### Results for crystals of space group P3m1: volume per atom and minimum optical phonon frequency

This memo covers 7 crystals of space group P3m1. For each, volume per atom and minimum optical phonon frequency were calculated with AM05, using SIESTA 5.4.2.

| crystal | volume per atom (Å³) | min. optical phonon at Γ (cm⁻¹) |
|---|---|---|
| MgGeN2 | 12.272 | 154.1 |
| MgHg2Te3 | 35.483 | 20.8 |
| AlGaInSb3 | 31.257 | 35.3 |
| Hg2TeSe | 33.098 | 16.7 |
| In3SbP2 | 28.939 | 35.8 |
| ZnCd3Te2Se2 | 30.332 | 23.3 |
| CdZnS2 | 22.373 | 59.4 |

Sorting by minimum optical phonon frequency roughly reverses the order by volume per atom. A higher minimum optical phonon frequency mostly means a smaller volume per atom. The trend fails for MgHg2Te3 and Hg2TeSe. Of the two, MgHg2Te3 has the higher minimum optical phonon frequency, at 20.8 cm⁻¹ against 16.7 cm⁻¹. Yet its volume per atom of 35.483 Å³ is larger than the 33.098 Å³ of Hg2TeSe. Grouped by whether they contain tellurium: mean volume per atom is 32.971 Å³ for the 3 that do and 23.710 Å³ for those that do not. The volume per atom of MgHg2Te3 is the largest in the set (35.483 Å³). The volume per atom of MgGeN2 is the smallest (12.272 Å³).